Calculated densities of states near the Fermi level of crystals that contain tellurium

The table below lists the densities of states near the Fermi level of 11 crystals that contain tellurium, which I calculated with AM05 in Quantum ESPRESSO. For the structures I relied on a prior relaxation with PBEsol, a separate method from the one behind these numbers. The mean atomic mass in the table is not a result of the calculations. It follows directly from the formula.

| crystal | structure | DOS within 0.2 eV of the Fermi level (states/eV per atom) | mean atomic mass (u) |
|---|---|---|---|
| Fe4Te3Se | P-6m2 | 0.97 | 85.6 |
| Mn4Te3Se | P-6m2 | 0.88 | 85.2 |
| MnCoTeSe | P3m1 | 0.85 | 80.1 |
| CrCoTe2 | P-3m1 | 0.79 | 91.5 |
| V2TeSe | P-6m2 | 0.79 | 77.1 |
| CrNiTe2 | P-3m1 | 0.66 | 91.5 |
| MnCrTe2 | P-3m1 | 0.65 | 90.5 |
| CrFeTe2 | P-3m1 | 0.50 | 90.8 |
| Cu4Te3Se | P-6m2 | 0.42 | 89.5 |
| CdHg3TeS3 | Pmm2 | 0.40 | 117.2 |
| CuBiTe2 | R3m | 0.38 | 131.9 |

If we sort the table by density of states near the Fermi level, CuBiTe2 comes at one end with 0.38 states/eV per atom and Fe4Te3Se at the other with 0.97 states/eV per atom. If I compare two crystals from the table, the one with the higher density of states near the Fermi level more often than not has the lower mean atomic mass. Not every pair fits. For CrCoTe2 and Cu4Te3Se the density of states near the Fermi level is 0.79 states/eV per atom and 0.42 states/eV per atom, the mean atomic mass 91.5 u and 89.5 u, so CrCoTe2 has the higher mean atomic mass in spite of its higher density of states near the Fermi level.